The table lists 18 films that contain carbon with their mean nearest-neighbour distance and surface energy, all calculated with PET-MAD-S 1.6 in UPET.

```json
[
  {"crystal": "ScGa3C3(11-20)", "crystal structure": "P-6m2", "film": "8.6 Å", "mean nearest-neighbour distance (Å)": 2.001, "surface energy (J/m²)": 0.02},
  {"crystal": "Ba2Li2CS(11-20)", "crystal structure": "P-6m2", "film": "8.3 Å", "mean nearest-neighbour distance (Å)": 2.415, "surface energy (J/m²)": 0.48},
  {"crystal": "Si3Ge3SnC(010)", "crystal structure": "Cm", "film": "7.7 Å", "mean nearest-neighbour distance (Å)": 2.156, "surface energy (J/m²)": 1.24},
  {"crystal": "Si4GeC(010)", "crystal structure": "Cm", "film": "7.1 Å", "mean nearest-neighbour distance (Å)": 2.021, "surface energy (J/m²)": 1.41},
  {"crystal": "Ta2VC3(010)", "crystal structure": "Immm", "film": "10.9 Å", "mean nearest-neighbour distance (Å)": 2.107, "surface energy (J/m²)": 1.56},
  {"crystal": "TiTaNbC3(110)", "crystal structure": "I4mm", "film": "4.4 Å", "mean nearest-neighbour distance (Å)": 2.148, "surface energy (J/m²)": 1.93},
  {"crystal": "LaB5C(110)", "crystal structure": "P4mm", "film": "14.7 Å", "mean nearest-neighbour distance (Å)": 1.819, "surface energy (J/m²)": 2.06},
  {"crystal": "Zr5C2N3(100)", "crystal structure": "C2/m", "film": "7.3 Å", "mean nearest-neighbour distance (Å)": 2.189, "surface energy (J/m²)": 2.09},
  {"crystal": "Ru2SiC(100)", "crystal structure": "P2_1", "film": "13.2 Å", "mean nearest-neighbour distance (Å)": 2.074, "surface energy (J/m²)": 2.18},
  {"crystal": "WSiC2(11-20)", "crystal structure": "R3m", "film": "4.7 Å", "mean nearest-neighbour distance (Å)": 1.858, "surface energy (J/m²)": 2.35},
  {"crystal": "NbSi3C4(11-20)", "crystal structure": "R3m", "film": "7.8 Å", "mean nearest-neighbour distance (Å)": 1.863, "surface energy (J/m²)": 2.50},
  {"crystal": "NbMoCN(11-20)", "crystal structure": "P6_3mc", "film": "7.3 Å", "mean nearest-neighbour distance (Å)": 2.098, "surface energy (J/m²)": 2.91},
  {"crystal": "Nb2C(100)", "crystal structure": "Pnma", "film": "16.3 Å", "mean nearest-neighbour distance (Å)": 2.158, "surface energy (J/m²)": 3.20},
  {"crystal": "Ta2WCN2(010)", "crystal structure": "Amm2", "film": "4.4 Å", "mean nearest-neighbour distance (Å)": 2.106, "surface energy (J/m²)": 3.50},
  {"crystal": "Ti3CN2(100)", "crystal structure": "C2/m", "film": "13.5 Å", "mean nearest-neighbour distance (Å)": 2.063, "surface energy (J/m²)": 3.63},
  {"crystal": "Hf2TiNbC4(010)", "crystal structure": "C2/m", "film": "6.4 Å", "mean nearest-neighbour distance (Å)": 2.085, "surface energy (J/m²)": 3.64},
  {"crystal": "ZrTa4C5(100)", "crystal structure": "C2/m", "film": "4.6 Å", "mean nearest-neighbour distance (Å)": 2.052, "surface energy (J/m²)": 3.90},
  {"crystal": "Hf5TiC6(100)", "crystal structure": "C2/m", "film": "4.8 Å", "mean nearest-neighbour distance (Å)": 2.233, "surface energy (J/m²)": 3.95}
]
```

The mean nearest-neighbour distance ranges from 1.819 Å for LaB5C(110) up to 2.415 Å for Ba2Li2CS(11-20). There is no clear connection here between the surface energy and the mean nearest-neighbour distance.